### Nitrogen vacancies and their defect formation energy, outward shift of the neighbours and maximum shift of a host atom

Below are 7 nitrogen vacancies. For each, the defect formation energy, outward shift of the neighbours and maximum shift of a host atom are given. The values come from SevenNet-l3i5+D3(BJ) calculations in SevenNet 0.13.0.

| crystal | crystal structure | defect | defect formation energy (eV) | mean outward shift of neighbours (Å) | max. shift of a host atom (Å) |
|---|---|---|---|---|---|
| Ge3N4 | P31c | N vacancy (site 4 of 4), cell of 27 atoms | 1.611 | -0.2 | 0.16 |
| AlN | wurtzite | N vacancy, cell of 35 atoms | 3.413 | -0.1 | 0.12 |
| ZrTiN2O | Cc | N vacancy (site 1 of 2), cell of 29 atoms | 3.512 | 0.1 | 0.14 |
| GaAlN2 | P4/mmm | N vacancy (next to 4 Al and 2 Ga), +0.8% biaxial strain in the (001) plane, cell of 31 atoms | 4.043 | 0.0 | 0.76 |
| Si5GeN8 | Pm | N vacancy (site 7 of 8), cell of 27 atoms | 2.795 | -0.1 | 0.20 |
| InAlN2 | I-42d | N vacancy, cell of 31 atoms | 3.536 | 0.2 | 0.32 |
| ZnSiN2 | P3m1 | N vacancy (next to 3 Si and 1 Zn), cell of 35 atoms | 4.603 | -0.1 | 0.41 |

As a rule, the maximum shift of a host atom is larger where the defect formation energy is higher. The rule is not strict. Not every pair fits. For the N vacancy in AlN the defect formation energy is 3.413 eV and the maximum shift of a host atom is 0.12 Å. For the N vacancy in Ge3N4 they are 1.611 eV and 0.16 Å. The maximum shift of a host atom of the N vacancy in AlN is smaller, although its defect formation energy is higher.

Defect energies here are for neutral defects. Atoms are exchanged with the pure elements.